Maximum atomic spin moment and formation energy of crystals of space group Cm that contain oxygen

For 15 crystals of space group Cm that contain oxygen I calculated maximum atomic spin moment and formation energy with PBE+U. The runs were done in VASP, and the results are in the table.

| crystal | max. spin moment of an atom (μB) | formation energy (eV/atom) |
|---|---|---|
| Ta2NiPb3O9 | 1.80 | −2.355 |
| BaSr3V2O8 | 0.97 | −2.987 |
| KAl8Fe3O17 | 4.28 | −2.902 |
| Nb2NiPb3O9 | 1.80 | −2.207 |
| Li5VO4F | 0.97 | −2.481 |
| Ba2In2CoO6 | 2.55 | −2.162 |
| ZnCr4FeO8 | 3.72 | −2.222 |
| Li4Co3Sn5O16 | 3.07 | −1.951 |
| Sr3CaNi2O6 | 1.62 | −2.360 |
| RbCoSn3O8 | 0.00 | −1.917 |
| Mg3MnFeO5 | 4.57 | −2.524 |
| Sr3CaMn2O6 | 4.01 | −2.647 |
| ZnFe5O8 | 4.28 | −1.695 |
| CsV4O8 | 1.86 | −2.461 |
| Li4Mn5Ni3O16 | 3.34 | −1.788 |

Knowing the formation energy of a crystal here tells you little about its maximum atomic spin moment.